The table gives calculated longitudinal speed of sound and bulk modulus for 15 crystals that contain zinc. The calculations were done in CP2K 2026.2 at the PBE+D3(BJ) level.

```
crystal       structure  longitudinal speed of sound (km/s)  bulk modulus (GPa)
Mg4ZnO5            I4/m                                 8.6                 157
ZnHgSe2            P3m1                                 3.4                  53
LaZnCu             Imm2                                 3.5                  66
ZnHgS2           P6_3mc                                 3.9                  64
ZnSiN2             P3m1                                 7.9                 175
LiZnAs     half-Heusler                                 5.0                  61
ZnO           rock salt                                 6.2                 175
ZnO         zinc blende                                 5.8                 136
ZnGeN2              R3m                                 6.6                 150
Zn4Te3Se          P-43m                                 3.9                  52
Zn3SeS2           I-4m2                                 5.0                  72
ZnCd2SeS2          P3m1                                 4.0                  57
ZnSiN2              R3m                                 7.9                 176
Mg4ZnSe5           I4/m                                 5.3                  67
ZnSnO3              R32                                 5.8                 151
```

Looking at the longitudinal speed of sound, the two ends are Mg4ZnO5 (8.6 km/s) and ZnHgSe2 (3.4 km/s). When we compare the bulk modulus with the longitudinal speed of sound, we see that a higher bulk modulus usually comes with a higher longitudinal speed of sound.

LaZnCu and ZnCd2SeS2 depart from this pattern. The bulk modulus is higher for LaZnCu (66 GPa) than for ZnCd2SeS2 (57 GPa), yet the longitudinal speed of sound of LaZnCu, at 3.5 km/s, is lower than the 4.0 km/s found for ZnCd2SeS2. For the 3 crystals in the table that contain nitrogen, the mean longitudinal speed of sound comes to 7.5 km/s. For all the others it is 5.0 km/s.